All values of mean nearest-neighbour distance and electron affinity in the table refer to 13 films that contain oxygen and were computed with the unnamed plane-wave code at the r2SCAN+D3(BJ)-ATM level.

| crystal | crystal structure | film | mean nearest-neighbour distance (Å) | electron affinity (eV) |
|---|---|---|---|---|
| SnO2(110) | Pbcn | 7.3 Å | 1.9973 | 5.57 |
| SiGeO4(010) | P2_1/c | 10.9 Å | 1.7610 | 4.98 |
| NbVO5(010) | Cm | 5.5 Å | 1.7326 | 4.74 |
| NbGaO4(001) | P2/c | 4.9 Å | 1.8548 | 4.25 |
| MoO2(311) | fluorite | 8.9 Å | 1.9956 | 4.05 |
| ZrSO(101) | P4/nmm | 9.3 Å | 2.2700 | 3.94 |
| Na2LiRh3O6(010) | C2/m | 9.4 Å | 2.0526 | 3.45 |
| SiGeN2O(001) | P2_1 | 14.4 Å | 1.6907 | 3.44 |
| SrTa2O6(11-20) | P-31m | 7.9 Å | 1.9747 | 3.12 |
| Sr2ZrTiO6(100) | I4/m | 8.3 Å | 2.0437 | 2.91 |
| ThSiO4(110) | I4_1/amd | 12.6 Å | 1.7536 | 2.49 |
| RbBrO3(11-20) | R3m | 12.3 Å | 1.9170 | 2.34 |
| Li2O(311) | antifluorite | 18.0 Å | 1.8974 | 1.22 |

Within this table, the mean nearest-neighbour distance and the electron affinity show no clear relation to each other. While the mean nearest-neighbour distance hardly differs between SiGeO4(010) (1.7610 Å) and ThSiO4(110) (1.7536 Å), the electron affinity does, being 4.98 eV for the former and 2.49 eV for the latter. The mean nearest-neighbour distance ranges from 1.6907 Å for SiGeN2O(001) to 2.2700 Å for ZrSO(101).